For this exercise I calculated the band gaps of 11 crystals of space group R-3 with PW91, running SIESTA, and collected the results in the table below. Before these calculations, I relaxed the crystal structures with a different method, PBE. Unlike the other columns, the mean atomic mass needs no calculation beyond the formula.

\begin{tabular}{lrr}
\hline
crystal & band gap (eV) & mean atomic mass (u) \\
\hline
La4Ti3O12 & 3.0 & 46.9 \\
Li2TaSbO6 & 2.7 & 41.3 \\
Lu4Ti3O12 & 2.7 & 54.5 \\
Sc4Ti3O12 & 2.6 & 27.1 \\
CaPtB2O6 & 2.2 & 35.3 \\
CdHgC2O6 & 1.7 & 43.3 \\
GaInO3 & 1.4 & 46.5 \\
MnNiO3 & 0.3 & 32.3 \\
W6Mo & 0.0 & 171.3 \\
MnWF6 & 0.0 & 44.1 \\
Si & 0.0 & 28.1 \\
\hline
\end{tabular}

Among these crystals, knowing the mean atomic mass tells me little about the band gap.

Keep in mind that PW91 usually gives band gaps that are smaller than measured. Calculations of this kind do not tell us whether all of these crystals can be made, and some of them exist only on paper.